Using UPET 0.3.1, the change in volume per atom and distance to the site's neighbours were calculated at the PET-OMAD-S level for 16 point defects in crystals that contain carbon, and the values are summarised in the following table.

```
crystal    crystal structure                                            defect  change in volume (%)  mean distance to neighbours (Å)
Zr6CN5                  C2/m                                          6.67% As                   3.7                            2.494
Si2GeC                  P3m1                         S-doped, cell of 36 atoms                   4.0                            2.456
Ti2NbCN2                P3m1                        Se-doped, cell of 24 atoms                   5.8                            2.430
Ta2Mo2CN3               P3m1                                          12.5% Bi                   3.6                            2.385
HfC                   I4/mmm    6.25% N, +1% biaxial strain in the (001) plane                  -0.2                            2.323
Hf2CN                   R-3m  25% Zr, −0.5% biaxial strain in the (0001) plane                   0.6                            2.321
Hf6C5N                  C2/m                                          8.33% Zr                   0.3                            2.311
Hf3CN2                 P-3m1                                           12.5% B                   1.6                            2.288
Ta3Nb2C5                R-3m                                           6.67% B                   0.5                            2.261
Hf2TiC3                 Cmmm                        Mo-doped, cell of 24 atoms                  -0.4                            2.248
HfTaC2                  R-3m                        Nb-doped, cell of 28 atoms                   0.1                            2.246
Hf8C5                   R-3m                         W-doped, cell of 26 atoms                  -1.9                            2.142
Si4GeC5                  I-4                        Ga-doped, cell of 40 atoms                   0.3                            2.015
Si6GeC5                   Cm                         N-doped, cell of 24 atoms                  -0.1                            1.982
TaSiC2                P6_3mc                                             25% N                  -2.8                            1.959
Ge3C                     R3m                                           2.78% P                  -0.3                            1.913
```

At 5.8 %, the change in volume per atom of Se-doped Ti2NbCN2 is the largest in the set. The smallest value, -2.8 %, belongs to TaSiC2 with 25% N. Crystals with a larger distance to the site's neighbours generally have a larger change in volume per atom as well. The comparison of HfC with 6.25% N with Ta3Nb2C5 with 6.67% B runs counter to this trend. Although HfC with 6.25% N has the larger distance to the site's neighbours of the two (2.323 Å against 2.261 Å), its change in volume per atom is smaller (-0.2 % against 0.5 %). Crystals that contain nitrogen, of which there are 6, show a mean change in volume per atom of 2.6 %, against -0.1 % for the rest of the table.